# Crystals that contain tungsten: calculated shear modulus, mean nearest-neighbour distance and minimum optical phonon frequency

Below are calculated values of the shear modulus, mean nearest-neighbour distance and minimum optical phonon frequency for 19 crystals that contain tungsten. The method is MACE-MPA-0, and the program is MACE.

| crystal | shear modulus (GPa) | mean nearest-neighbour distance (Å) | min. optical phonon at Γ (cm⁻¹) |
|---|---|---|---|
| TiIr2W (P4/mmm) | 99 | 2.74 | 68.84 |
| TaNbRu3W (P4mm) | 72 | 2.70 | 50.95 |
| HfWSi4 (Cmmm) | 120 | 2.67 | 109.27 |
| TiVWGe6 (P2) | 104 | 2.63 | 102.29 |
| WSiGe (Ibam) | 164 | 2.62 | 113.51 |
| Ta2W2Si7Ge (Pm) | 153 | 2.61 | 112.63 |
| W2Mo2Si5Ge3 (Amm2) | 165 | 2.61 | 96.58 |
| ZrCu6W (Pmm2) | 46 | 2.58 | 95.70 |
| VW2Si5Ge (Cm) | 154 | 2.58 | 115.54 |
| TaCo2W2 (I4/mmm) | 83 | 2.57 | 78.79 |
| TiAl2Ni2W (Imm2) | 99 | 2.51 | 67.76 |
| TaNi3CuW (R3m) | 106 | 2.49 | 50.81 |
| AlWS4 (Cmmm) | 29 | 2.34 | -106.52 |
| MnCo4W3P4 (Pm) | 107 | 2.26 | 93.10 |
| Zr3HfW2N6 (P-3m1) | 102 | 2.24 | 47.78 |
| WMo3N4 (P-3m1) | 217 | 2.16 | 95.73 |
| ZrWN2 (P-6) | 56 | 2.11 | 43.41 |
| WN (wurtzite) | 82 | 2.10 | 75.83 |
| WSiC2 (Pmn2_1) | 89 | 1.91 | 94.32 |

Of all crystals in the table, WMo3N4 has the highest shear modulus, at 217 GPa. The lowest shear modulus belongs to AlWS4, at 29 GPa. In most cases, a higher shear modulus goes with a higher minimum optical phonon frequency. Compare TaNi3CuW with ZrCu6W. The shear modulus is higher for TaNi3CuW (106 GPa) than for ZrCu6W (46 GPa). Still, the minimum optical phonon frequency of TaNi3CuW is lower, at 50.81 cm⁻¹ against 95.70 cm⁻¹. The shear modulus averages 148 GPa over the 5 crystals that contain germanium. Over the rest it averages 93 GPa.

Negative values in the table denote imaginary frequencies. An imaginary frequency means that the structure is not stable in this form.